**Crystals that contain chromium: density of states near the Fermi level and net spin moment per atom**

Listed below are the density of states near the Fermi level and net spin moment per atom of 14 crystals that contain chromium. All values were obtained from LDA calculations in VASP 6.6.1. Structural relaxation was carried out beforehand with PBE.

| crystal | DOS within 0.2 eV of the Fermi level (states/eV per atom) | net moment per atom (μB) |
|---|---|---|
| MnCrTe2 (R3m) | 0.874 | 2.2 |
| MnCrTe2 (Imm2) | 0.727 | 1.9 |
| MnCrSe2 (Imm2) | 0.677 | 1.9 |
| MnCrS2 (Imm2) | 0.860 | 1.7 |
| Cr2CuS4 (P2/m) | 0.582 | 0.7 |
| CrSb2 (I4/mcm) | 0.659 | 0.6 |
| MnCr2Fe (P4/mmm) | 1.511 | 0.6 |
| TiCrN2 (P4/mmm) | 0.541 | 0.6 |
| Nb3Cr2N5 (C2/m) | 0.572 | 0.5 |
| Nb3CrC2N2 (P-6m2) | 0.600 | 0.2 |
| TiCrPb2O6 (P4/mmm) | 0.323 | 0.2 |
| TiCrC (P3m1) | 1.038 | 0.1 |
| NbCrMo2N4 (P2/m) | 0.554 | 0.0 |
| ZrVCr4C4 (C2/m) | 0.981 | 0.0 |

A mean net spin moment per atom of 1.7 μB is found for the 5 crystals that contain manganese, and one of 0.3 μB for the rest. In this set of crystals, the net spin moment per atom does not follow the density of states near the Fermi level in any clear way.